**Computed band gap, effective hole mass and effective electron mass for crystals of four elements**

For 14 crystals of four elements, the table lists band gap, effective hole mass and effective electron mass. These are calculated values, obtained with r2SCAN in VASP 6.6.1. These calculations start from structures relaxed earlier with PBEsol. I worked out the mean atomic mass from each formula, so it isn't a product of the calculations.

```
crystal            band gap (eV)  hole mass (mₑ)  mean atomic mass (u)  electron mass (mₑ)
ZrHfTi2O8 (I-4m2)            4.0           3.485                 41.12               1.293
Mg2CdC3N6 (C2/m)             3.4           1.033                 23.42               1.042
ScAl2InN4 (R3m)              2.0           0.709                 33.72               0.616
ScAl2InSb4 (Pmm2)            1.0           0.316                 87.60               0.593
LiAl4Ag3O8 (C2)              1.7           4.308                 35.40               0.448
Zn3Be2SeS4 (R3m)             3.4           0.511                 42.14               0.431
Si6GeSnO16 (C2/m)            4.2           1.305                 25.66               0.425
Mg2SiGeO6 (R3)               5.4           2.268                 24.53               0.418
YScGaN3 (Imm2)               1.4           0.477                 40.93               0.382
Ca4SbPO (Amm2)               1.4           0.422                 47.01               0.276
Mg2ZnCdTe4 (Cm)              2.0           0.441                 92.10               0.179
InBPN (R3m)                  0.3           0.247                 42.65               0.156
MgZnCd2Te4 (Cm)              1.6           0.335                103.11               0.132
AlIn2SbAs2 (Imm2)            0.5           0.096                 88.04               0.048
```

In most cases a larger effective electron mass goes with a larger effective hole mass, although there are exceptions. ScAl2InSb4 goes against this: its effective electron mass is larger than that of Mg2SiGeO6 (0.593 mₑ against 0.418 mₑ), yet its effective hole mass is smaller (0.316 mₑ against 2.268 mₑ). Likewise, Mg2CdC3N6 has an effective electron mass of 1.042 mₑ and LiAl4Ag3O8 one of 0.448 mₑ, so the effective electron mass of Mg2CdC3N6 is larger. Even so, the effective hole mass of Mg2CdC3N6 (1.033 mₑ) is smaller than that of LiAl4Ag3O8 (4.308 mₑ). ZrHfTi2O8 has the largest effective electron mass in the table, at 1.293 mₑ, and AlIn2SbAs2 the smallest, at 0.048 mₑ.

Bear in mind that these calculations say nothing about whether every one of these crystals can be made. Some are known only as predictions.